Using the unnamed code with PBEsol, the work function, mean nearest-neighbour distance and surface energy were calculated for each of 7 films with (11-20) faces that contain boron, and the table records the results.

```
crystal,crystal structure,film,work function (eV),mean nearest-neighbour distance (Å),surface energy (J/m²)
GaBSb2(11-20),R3m,6.0 Å,4.07,2.2334,0.5
Ga2InB2Sb5(11-20),R3m,6.1 Å,4.16,2.3387,0.3
HfB2(11-20),P6/mmm,6.3 Å,4.29,1.9865,3.9
InBSbN(11-20),R3m,7.2 Å,4.45,1.8300,0.6
Ta2BP(11-20),R-3m,8.3 Å,4.48,2.2691,2.8
AlB2AsP2(11-20),P3m1,10.0 Å,4.63,2.0525,0.7
TiB2(11-20),P6/mmm,7.5 Å,4.67,1.9204,4.4
```

- Crystals with a larger work function mostly had a higher surface energy as well, though the tendency was not strict.
- One exception was AlB2AsP2(11-20). Its work function of 4.63 eV was larger than the 4.29 eV of HfB2(11-20), but its surface energy of 0.7 J/m² was lower than the 3.9 J/m² of HfB2(11-20).
- Taking only the 3 crystals that contain antimony, we obtained a mean work function of 4.23 eV, compared with 4.52 eV for all others.
- At one end of the range stood TiB2(11-20), with a work function of 4.67 eV, the largest work function in the table. At the other end stood GaBSb2(11-20), with 4.07 eV.